The following table gives the ionisation energy, electron affinity and minimum direct gap of 6 films that contain oxygen, as calculated in the unnamed plane-wave code with HSE03. The structures used here come from an earlier relaxation with PBEsol.

| crystal | crystal structure | film | ionisation energy (eV) | electron affinity (eV) | minimum direct gap (eV) |
|---|---|---|---|---|---|
| Li2NbBiO6(11-20) | R-3 | 5.2 Å | 7.7 | 5.3 | 2.442 |
| SiGeO4(010) | Cmmm | 12.2 Å | 8.8 | 4.9 | 3.935 |
| NbVO5(010) | Cm | 9.2 Å | 7.6 | 4.7 | 3.053 |
| MgCdO2(10-10) | R-3m | 3.6 Å | 5.5 | 4.1 | 1.446 |
| Y2Hf2O7(010) | C2/m | 9.4 Å | 6.6 | 1.9 | 4.889 |
| Y2Si2O7(110) | C2/m | 10.7 Å | 7.3 | 1.7 | 5.575 |

The highest ionisation energy in the table belongs to SiGeO4(010) (8.8 eV), and the lowest belongs to MgCdO2(10-10) (5.5 eV). In most cases, a higher ionisation energy goes together with a larger electron affinity. Comparing Y2Si2O7(110) with MgCdO2(10-10) shows an exception. The ionisation energy of Y2Si2O7(110) is higher (7.3 eV against 5.5 eV), while its electron affinity is smaller (1.7 eV against 4.1 eV).